This file holds band gap, formation energy and mean nearest-neighbour distance for 10 crystals that contain scandium. The values come from PBEsol calculations run in the unnamed code.

| crystal | structure | band gap (eV) | formation energy (eV/atom) | mean nearest-neighbour distance (Å) |
|---|---|---|---|---|
| Y5ScAs3Te3 | Cm | 0.00 | -1.53 | 2.8409 |
| ScZrGa2Ge2 | Amm2 | 0.00 | -0.63 | 2.7752 |
| ScVSi4 | F222 | 0.00 | -0.47 | 2.5373 |
| YSc3Al2N6 | C2/m | 0.40 | -1.63 | 2.1017 |
| Sc3B5As4P4 | Pm | 0.00 | -0.34 | 2.0823 |
| Y2ScGaN4 | Pm | 1.55 | -1.30 | 2.0658 |
| Sc2O3 | R3m | 2.95 | -3.50 | 2.0398 |
| Lu4ScAl2GaO12 | R3 | 3.61 | -3.15 | 1.9990 |
| LuScTa2O8 | Cm | 3.67 | -3.16 | 1.9613 |
| ScInC3N6 | R3c | 2.70 | -0.37 | 1.4026 |

Crystals with a larger band gap mostly have a lower formation energy. There are exceptions. ScInC3N6 is an exception. Its band gap is larger than that of Y5ScAs3Te3 (2.70 eV against 0.00 eV). Yet its formation energy is higher: -0.37 eV/atom against -1.53 eV/atom. The formation energy is highest for Sc3B5As4P4 and lowest for Sc2O3. The values are -0.34 eV/atom and -3.50 eV/atom. Mean formation energy: -3.27 eV/atom for the 3 crystals that contain oxygen, -0.90 eV/atom for the others.